We calculated maximum gap near the Fermi level, distance to the site's neighbours and change in volume per atom for 6 point defects in crystals that contain lithium with PBEsol, running VASP. The values follow.

| crystal | crystal structure | defect | max. gap near the Fermi level (eV) | mean distance to neighbours (Å) | change in volume (%) |
|---|---|---|---|---|---|
| Li4TiO4 | Cmcm | Pb-doped, cell of 36 atoms | 2.69 | 2.064 | 2.79 |
| LiNbO2 | P6_3/mmc | 25% Na | 2.18 | 2.312 | 3.78 |
| LiBO2 | P2_1/c | N-doped, cell of 32 atoms | 3.27 | 1.390 | 2.03 |
| NaLiNb2O6 | R3 | 16.7% F | 3.22 | 2.144 | 1.64 |
| LiH | rock salt | Mg-doped, cell of 54 atoms | 2.77 | 1.970 | 1.57 |
| Li2H2SeO5 | P2_1 | 25% Hg | 1.88 | 2.581 | 4.76 |

At the ends of the maximum gap near the Fermi level range stand Li2H2SeO5 with 25% Hg, with 1.88 eV, and N-doped LiBO2, with 3.27 eV. Distance to the site's neighbours and maximum gap near the Fermi level tend to move in opposite directions in this table. NaLiNb2O6 with 16.7% F and Pb-doped Li4TiO4 go against this tendency. The distance to the site's neighbours of NaLiNb2O6 with 16.7% F is 2.144 Å and that of Pb-doped Li4TiO4 is 2.064 Å, but the maximum gap near the Fermi level of NaLiNb2O6 with 16.7% F, 3.22 eV, is larger than that of Pb-doped Li4TiO4, 2.69 eV.